### Calculated surface energy, maximum atomic spin moment, work function and density of states near the Fermi level for films with (001) faces

We calculated surface energy, maximum atomic spin moment, work function and density of states near the Fermi level for 15 films with (001) faces. All values come from PBEsol calculations carried out in GPAW 26.7.0.

| crystal | crystal structure | film | surface energy (J/m²) | max. spin moment of an atom (μB) | work function (eV) | DOS within 0.2 eV of the Fermi level (states/eV per atom) |
|---|---|---|---|---|---|---|
| FeCo(001) | P2/c | 8.0 Å | 2.88 | 2.8 | 4.5 | 1.0 |
| Fe2Ni(001) | Cmcm | 3.4 Å | 2.65 | 2.8 | 4.5 | 1.1 |
| Ni4Pd(001) | C2/m | 10.6 Å | 2.80 | 0.8 | 4.8 | 1.7 |
| MnSe(001) | rock salt | 10.5 Å | 0.40 | 4.0 | 4.1 | 0.6 |
| FeCo4(001) | C2/m | 5.3 Å | 2.99 | 2.4 | 4.7 | 1.1 |
| Co(001) | fcc | 5.2 Å | 3.02 | 1.9 | 4.9 | 1.5 |
| CoPd(001) | C2/m | 8.7 Å | 2.14 | 2.0 | 4.9 | 1.3 |
| MnGa(001) | P2_13 | 7.1 Å | 1.57 | 3.2 | 4.4 | 0.7 |
| Fe2Co3(001) | C2/m | 4.0 Å | 2.99 | 2.7 | 4.4 | 1.0 |
| FeNi(001) | Pmma | 17.2 Å | 2.41 | 2.8 | 4.6 | 0.8 |
| MgFe2O3(001) | I4/mmm | 12.9 Å | 1.00 | 3.5 | 3.3 | 0.5 |
| Co2Cu3(001) | Immm | 6.1 Å | 1.95 | 1.6 | 4.9 | 0.8 |
| Ni(001) | fcc | 15.6 Å | 2.66 | 0.8 | 5.1 | 1.6 |
| CoNi(001) | Pmmn | 4.3 Å | 3.49 | 1.9 | 4.3 | 1.6 |
| MnSi(001) | P2_13 | 8.9 Å | 2.46 | 2.6 | 4.4 | 0.6 |

Crystals with a larger maximum atomic spin moment tend to have a lower density of states near the Fermi level, though not in every case. The comparison of Fe2Ni(001) with Co2Cu3(001) runs against the tendency: the maximum atomic spin moment of Fe2Ni(001) is larger (2.8 μB against 1.6 μB), whereas its density of states near the Fermi level is higher (1.1 states/eV per atom against 0.8 states/eV per atom). The comparison of FeCo(001) with MnSi(001) also runs against the tendency. The maximum atomic spin moment of FeCo(001) is larger (2.8 μB versus 2.6 μB), but its density of states near the Fermi level is higher (1.0 states/eV per atom versus 0.6 states/eV per atom). Separating the table into crystals that contain manganese and those that do not gives mean maximum atomic spin moments of 3.3 μB for the 3 in the first group and 2.2 μB for the rest.